Calculations with optB88-vdW in CP2K gave band gap and effective electron mass for 9 crystals of three elements. The results are listed below. These calculations start from structures relaxed with another method, PBEsol.

| crystal | band gap (eV) | electron mass (mₑ) |
|---|---|---|
| Rb4ZrSe4 (P-43m) | 2.620 | 0.44 |
| LiInCl2 (P4/mmm) | 1.652 | 0.40 |
| ZrHfO4 (Pc) | 3.827 | 1.43 |
| ZrHfO4 (I4_1/a) | 4.419 | 0.84 |
| Sc5GaN6 (P2/m) | 0.344 | 0.23 |
| Li4TiS4 (I-42m) | 2.401 | 1.08 |
| LiAuCl2 (P4/mmm) | 0.403 | 0.28 |
| Na8SeS3 (Pm-3m) | 2.390 | 0.28 |
| Al5InSb6 (P31m) | 0.978 | 0.16 |

ZrHfO4 (Pc) has the largest effective electron mass in the table, 1.43 mₑ. The smallest effective electron mass belongs to Al5InSb6, with 0.16 mₑ. Sorted by band gap, the crystals show a mostly rising effective electron mass. A crystal with a larger band gap usually has a larger effective electron mass. Compare Rb4ZrSe4 and Li4TiS4. For Rb4ZrSe4, the band gap is 2.620 eV, for Li4TiS4 it is 2.401 eV. So the band gap of Rb4ZrSe4 is larger. But the effective electron mass of Rb4ZrSe4, 0.44 mₑ, is smaller than that of Li4TiS4, 1.08 mₑ. 3 crystals contain zirconium. Their mean effective electron mass is 0.90 mₑ. For the others it is 0.41 mₑ.